Table of volume per atom, density of states near the Fermi level and density: crystals of space group P-4m2

This table holds calculated volume per atom, density of states near the Fermi level and density for 7 crystals of space group P-4m2. The method was PBEsol, and the program was VASP 6.6.1. The mean atomic masses are fixed by the formulas and were not calculated.

| crystal | volume per atom (Å³) | DOS within 0.2 eV of the Fermi level (states/eV per atom) | mean atomic mass (u) | density (g/cm³) |
|---|---|---|---|---|
| Zr2PdSb3 | 21.81 | 0.539 | 109 | 8.30 |
| LuMgGa3In3 | 20.69 | 0.440 | 94 | 7.55 |
| Ca3Hf3Cd2C2 | 20.63 | 0.864 | 90 | 7.28 |
| Ca3Zr3In2C2 | 20.90 | 0.379 | 65 | 5.14 |
| Al2Ga2Sb3N | 23.69 | 0.224 | 72 | 5.02 |
| Ti3C2F | 11.25 | 0.886 | 31 | 4.59 |
| KNa3Al2In2 | 24.02 | 0.198 | 49 | 3.38 |

Where the volume per atom is larger, the density of states near the Fermi level is mostly lower. Zr2PdSb3 and LuMgGa3In3 go against this tendency. The volume per atom of Zr2PdSb3 is 21.81 Å³ and that of LuMgGa3In3 is 20.69 Å³, but the density of states near the Fermi level of Zr2PdSb3, 0.539 states/eV per atom, is higher than that of LuMgGa3In3, 0.440 states/eV per atom. For the 3 crystals that contain carbon, the density of states near the Fermi level averages 0.710 states/eV per atom. The remaining crystals average 0.350 states/eV per atom.